Calculations with SCAN in VASP 6.6.1 provided the density and formation energy for the 7 crystals that contain zirconium in the following table.

| crystal | structure | density (g/cm³) | formation energy (eV/atom) |
|---|---|---|---|
| CaZrAl2O6 | R32 | 4.780 | -3.4551 |
| ZrN | rock salt | 7.252 | -2.0035 |
| BaZrO3 | cubic perovskite | 6.165 | -3.6945 |
| Zr2Hf2O | P4/mmm | 10.166 | -1.1932 |
| ZrSiO4 | F-43m | 2.187 | -3.2748 |
| Zr2HfWSi4 | Pm | 8.392 | -0.5891 |
| ZrWN | P3m1 | 11.552 | -0.6683 |

In general, a higher formation energy goes with a higher density in this table, though not in every case. Compared with BaZrO3, ZrSiO4 has the higher formation energy (-3.2748 eV/atom against -3.6945 eV/atom), but its density, 2.187 g/cm³, is lower than the 6.165 g/cm³ of BaZrO3. Averaged over the 4 crystals that contain oxygen, the density is 5.825 g/cm³, compared with 9.065 g/cm³ for the rest.